## Computed volume per atom and density for crystals of space group P6_3/mmc

We calculated the volume per atom and density of 7 crystals of space group P6_3/mmc. The method was PBE. The calculations ran in the unnamed code. Note the difference between the columns. The mean atomic mass follows from the formula, not from the calculations.

\begin{tabular}{lrrr}
\hline
crystal & volume per atom (Å³) & density (g/cm³) & mean atomic mass (u) \\
\hline
RbFe3 & 27.0 & 3.90 & 63.25 \\
Bi3H & 26.5 & 9.82 & 156.99 \\
Ti2Cl & 16.7 & 4.36 & 43.73 \\
InH & 16.4 & 5.86 & 57.91 \\
ZnCu & 13.7 & 7.81 & 64.46 \\
Rh2O & 11.9 & 10.34 & 73.94 \\
VBe3 & 9.3 & 3.47 & 19.49 \\
\hline
\end{tabular}

The density ranges from 3.47 g/cm³ for VBe3 to 10.34 g/cm³ for Rh2O. The density and the mean atomic mass tend to rise together. There may be exceptions. The tendency does not hold for Ti2Cl and RbFe3. The density of Ti2Cl is 4.36 g/cm³, that of RbFe3 is 3.90 g/cm³. The mean atomic mass of Ti2Cl is 43.73 u, that of RbFe3 is 63.25 u, so it is lower for Ti2Cl. Why is RbFe3 less dense than Ti2Cl, although its atoms are heavier? Density equals mean atomic mass divided by volume per atom. The volume per atom of RbFe3 is 27.0 Å³, against 16.7 Å³ for Ti2Cl. That difference accounts for the lower density.